Calculated with PET-OMat-S in UPET 0.3.1: surface energy and mean nearest-neighbour distance of 15 films that contain tin.

```
crystal,crystal structure,film,surface energy (J/m²),mean nearest-neighbour distance (Å)
ZnSnO3(0001),R-3,4.8 Å,0.349,1.95
SnO2(100),rutile,7.2 Å,1.103,2.05
WSnO4(100),Cmmm,3.4 Å,1.698,2.06
BeAg2SnSe4(100),I-4,8.8 Å,0.487,2.37
MgSnAs2(11-20),R3m,6.4 Å,0.504,2.59
La2Ni2Sn(100),P4/mbm,7.5 Å,0.933,2.64
CuAuSn2(010),Imm2,16.0 Å,0.874,2.67
NaSnP(11-20),P6_3mc,9.8 Å,0.539,2.68
Li2AuSn(110),F-43m,6.8 Å,0.636,2.69
SnPb4S5(11-20),R-3m,4.2 Å,0.158,2.70
GeSn(100),C2/m,16.1 Å,0.321,2.75
Sn2TeSe(11-20),R-3m,4.3 Å,0.136,2.83
ThPdSn(110),half-Heusler,14.2 Å,1.205,2.87
SnPb4Se5(100),I4/mmm,8.6 Å,0.220,2.88
Nb3Sn(111),Cu3Au type,9.6 Å,1.555,2.88
```

Nearly equal mean nearest-neighbour distance (2.67 Å for CuAuSn2(010), 2.70 Å for SnPb4S5(11-20)) comes here with clearly different surface energy, 0.874 J/m² against 0.158 J/m². No clear link between mean nearest-neighbour distance and surface energy appears here.